Results for point defects in crystals that contain calcium: maximum shift of a host atom, defect formation energy and outward shift of the neighbours

Below, the maximum shift of a host atom, defect formation energy and outward shift of the neighbours are listed for 6 point defects in crystals that contain calcium. These values were obtained from calculations with MACE-MPA-0 in MACE.

| crystal | crystal structure | defect | max. shift of a host atom (Å) | defect formation energy (eV) | mean outward shift of neighbours (Å) |
|---|---|---|---|---|---|
| CsCaH3 | R-3m | Ca vacancy, −1% biaxial strain in the (111) plane, cell of 44 atoms | 0.417 | 5.369 | 0.295 |
| CaMgTe2 | P3m1 | Ca-on-Mg antisite, +1.2% biaxial strain in the (0001) plane, cell of 36 atoms | 0.230 | −1.125 | 0.196 |
| SrCaAl2O6 | P4/mmm | O vacancy (site 2 of 2), cell of 29 atoms | 0.208 | 0.051 | 0.189 |
| CaGa4O7 | C2/c | Ga vacancy (site 2 of 2), cell of 23 atoms | 0.462 | 9.315 | 0.138 |
| CaO | I4/mmm | O vacancy, +3% biaxial strain in the (001) plane, cell of 31 atoms | 0.133 | 6.330 | 0.115 |
| SrCaCu2O4 | P4/mmm | Ca-on-Sr antisite, cell of 32 atoms | 0.076 | −0.174 | −0.072 |

The outward shift of the neighbours ranges from −0.072 Å for the Ca-on-Sr antisite in SrCaCu2O4 to 0.295 Å for the Ca vacancy in CsCaH3. Where the outward shift of the neighbours is larger, the maximum shift of a host atom is mostly larger too. An exception is seen with the Ca-on-Mg antisite in CaMgTe2 and the Ga vacancy in CaGa4O7: the Ca-on-Mg antisite in CaMgTe2 has the larger outward shift of the neighbours (0.196 Å against 0.138 Å), yet its maximum shift of a host atom (0.230 Å) is smaller than that of the Ga vacancy in CaGa4O7 (0.462 Å).

Neutral defects were assumed throughout, with energies referred to exchange of atoms with the pure elements.